Electron affinity, ionisation energy and minimum direct gap of films with (11-20) faces

Here 8 films with (11-20) faces appear with their electron affinity, ionisation energy and minimum direct gap, each computed with PBEsol+D3(BJ) using GPAW 26.7.0. The structures come from a prior relaxation with r2SCAN.

<table>
<tr><th>crystal</th><th>crystal structure</th><th>film</th><th>electron affinity (eV)</th><th>ionisation energy (eV)</th><th>minimum direct gap (eV)</th></tr>
<tr><td>MgHg2Te2S(11-20)</td><td>P3m1</td><td>4.5 Å</td><td>3.668</td><td>5.492</td><td>1.8</td></tr>
<tr><td>Ga2AsN(11-20)</td><td>P3m1</td><td>7.1 Å</td><td>4.386</td><td>5.027</td><td>0.7</td></tr>
<tr><td>AlBN2(11-20)</td><td>P3m1</td><td>8.6 Å</td><td>2.399</td><td>5.195</td><td>2.8</td></tr>
<tr><td>Cs3BrCl2(11-20)</td><td>P-3m1</td><td>9.9 Å</td><td>1.333</td><td>5.256</td><td>3.9</td></tr>
<tr><td>InBP2(11-20)</td><td>R3m</td><td>7.3 Å</td><td>4.346</td><td>4.951</td><td>0.8</td></tr>
<tr><td>Al2InP3(11-20)</td><td>P3m1</td><td>6.0 Å</td><td>4.866</td><td>5.416</td><td>0.6</td></tr>
<tr><td>ZnBeCdSe3(11-20)</td><td>P3m1</td><td>7.9 Å</td><td>3.892</td><td>5.814</td><td>1.9</td></tr>
<tr><td>MgHg2S3(11-20)</td><td>P3m1</td><td>6.2 Å</td><td>4.356</td><td>5.803</td><td>1.4</td></tr>
</table>

The minimum direct gap peaks at 3.9 eV for Cs3BrCl2(11-20) and bottoms out at 0.6 eV for Al2InP3(11-20). In most pairs of crystals, the one with the larger electron affinity has the smaller minimum direct gap. Compare ZnBeCdSe3(11-20) with MgHg2Te2S(11-20): ZnBeCdSe3(11-20) has the larger electron affinity (3.892 eV versus 3.668 eV) but the larger minimum direct gap (1.9 eV versus 1.8 eV).